The table lists minimum direct gap, mean nearest-neighbour distance, ionisation energy and surface energy for 15 films with (110) faces, calculated with r2SCAN in the unnamed plane-wave code.

| crystal | crystal structure | film | minimum direct gap (eV) | mean nearest-neighbour distance (Å) | ionisation energy (eV) | surface energy (J/m²) |
|---|---|---|---|---|---|---|
| BSbO4(110) | I4_1/amd | 6.7 Å | 2.09 | 1.5914 | 8.45 | 1.377 |
| Cs2SiF6(110) | Fm-3m | 6.3 Å | 7.41 | 1.9912 | 8.11 | 0.178 |
| V2Cd2O7(110) | C2/m | 11.1 Å | 3.21 | 1.7976 | 7.52 | 0.531 |
| ThGeO4(110) | I4_1/amd | 12.8 Å | 4.18 | 1.8549 | 7.33 | 1.188 |
| SrF2(110) | fluorite | 10.4 Å | 6.29 | 2.4512 | 6.79 | 0.652 |
| Cs2YAgF6(110) | Fm-3m | 6.6 Å | 3.79 | 2.3369 | 6.40 | 0.314 |
| MgSiP2(110) | I-42d | 12.2 Å | 1.41 | 2.2921 | 5.64 | 0.897 |
| In2AsP(110) | I-42d | 4.3 Å | 2.06 | 2.5220 | 5.46 | 0.525 |
| ZnTe(110) | zinc blende | 17.3 Å | 2.07 | 2.6183 | 5.40 | 0.320 |
| BAs(110) | zinc blende | 15.3 Å | 1.74 | 2.0490 | 5.28 | 1.600 |
| AlGaInP3(110) | C222_1 | 10.6 Å | 1.27 | 2.3710 | 5.16 | 1.440 |
| InAs(110) | zinc blende | 13.1 Å | 0.88 | 2.6278 | 5.10 | 0.570 |
| Ga2GeTe(110) | I-42d | 12.6 Å | 1.02 | 2.5041 | 4.81 | 0.606 |
| MgZnO2(110) | P4/mmm | 12.7 Å | 3.42 | 2.1096 | 4.62 | 0.950 |
| BaSe(110) | rock salt | 11.6 Å | 1.89 | 3.2260 | 3.91 | 0.688 |

- The ionisation energy is highest for BSbO4(110), at 8.45 eV, and lowest for BaSe(110), at 3.91 eV.
- Crystals with a larger mean nearest-neighbour distance mostly have a lower ionisation energy.
- The trend does not hold for In2AsP(110) and MgZnO2(110). With 2.5220 Å against 2.1096 Å, the mean nearest-neighbour distance of In2AsP(110) is larger, while its ionisation energy, 5.46 eV against 4.62 eV, is higher.
- The tendency also fails for SrF2(110) and BAs(110). With mean nearest-neighbour distance values of 2.4512 Å and 2.0490 Å, SrF2(110) has the larger mean nearest-neighbour distance, yet its ionisation energy, 6.79 eV, is higher than that of BAs(110), 5.28 eV.
- The 3 crystals that contain fluorine have a mean ionisation energy of 7.10 eV, the others one of 5.72 eV.